Zirconium vacancies: defect formation energy, maximum shift of a host atom and outward shift of the neighbours from calculation

Using MACE 0.3.16, the defect formation energy, maximum shift of a host atom and outward shift of the neighbours of the 16 zirconium vacancies collected in this table were computed with MACE-MPA-0.

```
crystal,crystal structure,defect,defect formation energy (eV),max. shift of a host atom (Å),mean outward shift of neighbours (Å)
Li2ZrTeO6,R3,"Zr vacancy, cell of 39 atoms",15.21,2.431,0.100
Zr2Ti3,Cm,"Zr vacancy (next to 6 Ti and 6 Zr), cell of 29 atoms",2.00,1.368,-0.118
ZrHfO4,C2/m,"Zr vacancy, cell of 35 atoms",14.41,0.729,0.252
ZrGeTe4,Cmc2_1,"Zr vacancy, cell of 35 atoms",3.99,0.332,0.021
Zr3HfO8,I-42m,"Zr vacancy (site 1 of 2), cell of 23 atoms",15.19,0.315,0.297
Zr3GeO8,I-42m,"Zr vacancy (8-fold site), cell of 47 atoms",15.94,0.310,0.193
Zr3Hg,Pm-3n,"Zr vacancy, cell of 31 atoms",1.75,0.288,-0.025
Zr2AlN,P6_3/mmc,"Zr vacancy, cell of 31 atoms",3.12,0.144,0.070
Zr2SiGeO8,Cmm2,"Zr vacancy (site 2 of 2), cell of 23 atoms",14.05,0.140,0.102
Zr7HfN8,C2/m,"Zr vacancy (site 1 of 4), cell of 31 atoms",2.59,0.127,0.073
ZrHfTiN3,P3m1,"Zr vacancy, cell of 23 atoms",2.65,0.104,0.039
BaZrO3,I4/mcm,"Zr vacancy, cell of 29 atoms",15.49,0.102,0.070
ZrC,rock salt,"Zr vacancy, cell of 31 atoms",6.40,0.099,0.099
Zr2CS,P6_3/mmc,"Zr vacancy, cell of 31 atoms",3.87,0.091,0.091
ZrTa2C3,Immm,"Zr vacancy, cell of 29 atoms",5.26,0.079,0.032
ZrCo2Si2,I4/mmm,"Zr vacancy, cell of 24 atoms",4.15,0.046,-0.001
```

- With 15.94 eV, the Zr vacancy in Zr3GeO8 shows the highest defect formation energy in the table, while the lowest defect formation energy, 1.75 eV, belongs to the Zr vacancy in Zr3Hg.
- Moving to entries with a larger outward shift of the neighbours, one usually finds that the defect formation energy is higher as well.
- Compared with the Zr vacancy in ZrCo2Si2, the Zr vacancy in Zr7HfN8 has a larger outward shift of the neighbours (0.073 Å vs. -0.001 Å) and still a lower defect formation energy (2.59 eV vs. 4.15 eV), contrary to the trend.
- The tendency is also broken by the Zr vacancy in Zr2SiGeO8 and the Zr vacancy in BaZrO3, since the Zr vacancy in Zr2SiGeO8, despite its larger outward shift of the neighbours (0.102 Å, compared with 0.070 Å for the Zr vacancy in BaZrO3), has a defect formation energy of 14.05 eV, which is lower than the 15.49 eV of the Zr vacancy in BaZrO3.
- Splitting the table into the 6 crystals that contain oxygen and the rest gives mean values of defect formation energy of 15.05 eV and 3.58 eV, respectively.

For each defect, the energy refers to a neutral defect and to atoms exchanged with the pure elements.